Below, 8 crystals that contain caesium are listed together with their band gaps, which were obtained from HSE06@PBE calculations in GPAW 26.7.0. Relaxation of the crystal structures was carried out earlier with PBE. It should be kept in mind that the mean atomic mass is given by the formula alone.

| crystal | structure | mean atomic mass (u) | band gap (eV) |
|---|---|---|---|
| Cs3HBr2 | P-6m2 | 93 | 3.637 |
| CsAu2Br3 | Cmcm | 128 | 2.310 |
| Cs2CdPbBr3Cl3 | Cmmm | 93 | 2.479 |
| Cs2Pb2I3Cl3 | Pmmm | 117 | 1.903 |
| CsLiSO | P3m1 | 47 | 2.019 |
| CsBr | CsCl type | 106 | 5.345 |
| Cs2CdAu4S4 | Ibam | 118 | 3.039 |
| CsI | rock salt | 130 | 4.759 |

The band gap ranges from 1.903 eV for Cs2Pb2I3Cl3 to 5.345 eV for CsBr. In this set, the mean atomic mass and the band gap appear to be unrelated. The mean atomic mass is nearly the same for CsAu2Br3 (128 u) and CsI (130 u), but the band gap differs clearly: 2.310 eV against 4.759 eV.